## Computed ionisation energy and band gap of films that contain sulfur

We report ionisation energy and band gap of 8 films that contain sulfur, all computed with r2SCAN using the unnamed plane-wave code. The calculations use structures previously relaxed with PBEsol.

| crystal | crystal structure | film | ionisation energy (eV) | band gap (eV) |
|---|---|---|---|---|
| ZnGa2S4(101) | I-42m | 9.3 Å | 6.558 | 2.55 |
| ZnS(11-20) | P6_3mc | 7.6 Å | 6.436 | 3.23 |
| AlAgS2(11-20) | P3m1 | 8.7 Å | 6.029 | 1.88 |
| Zn4Se3S(11-20) | R3m | 9.8 Å | 6.010 | 2.50 |
| ZrS2(001) | P2_1/c | 15.6 Å | 5.639 | 1.23 |
| Zn5Te2S3(100) | C2 | 8.9 Å | 5.632 | 1.68 |
| PdSeS(010) | Pca2_1 | 5.7 Å | 5.456 | 0.98 |
| Pb4TeSe2S(110) | P4mm | 6.1 Å | 4.411 | 1.35 |

ZnS(11-20) has the largest band gap (3.23 eV), PdSeS(010) the smallest (0.98 eV). A higher ionisation energy tends to go with a larger band gap.

One departure: ZnGa2S4(101) exceeds ZnS(11-20) in ionisation energy (6.558 eV against 6.436 eV), while its band gap of 2.55 eV is smaller than the 3.23 eV of ZnS(11-20). Averaged over the 4 crystals that contain zinc, the band gap is 2.49 eV. The remaining crystals average 1.36 eV.